## Results for single layers: effective electron mass and effective hole mass

I calculated the effective electron mass and effective hole mass of 8 single layers with PBE, using CP2K, and the values are collected below. I used structures that had been relaxed beforehand with r2SCAN.

```
crystal	electron mass (mₑ)	hole mass (mₑ)
PbSb2Te4	0.095	0.260
Pb3BiSb5Te12	0.096	0.307
Pb3Bi5SbTe12	0.097	0.849
Bi4Te3Se3	0.102	0.578
Ga4Te3Se3	0.263	0.189
Zr4IN4Cl3	0.316	0.486
Zr8IBrN8Cl6	0.320	0.479
Zr4BrN4Cl3	0.325	0.470
```

Across these crystals, the effective electron mass shows no clear dependence on the effective hole mass. Split by whether they contain bismuth, the crystals give mean effective hole masses of 0.578 mₑ (the 3 that do) and 0.377 mₑ (the rest).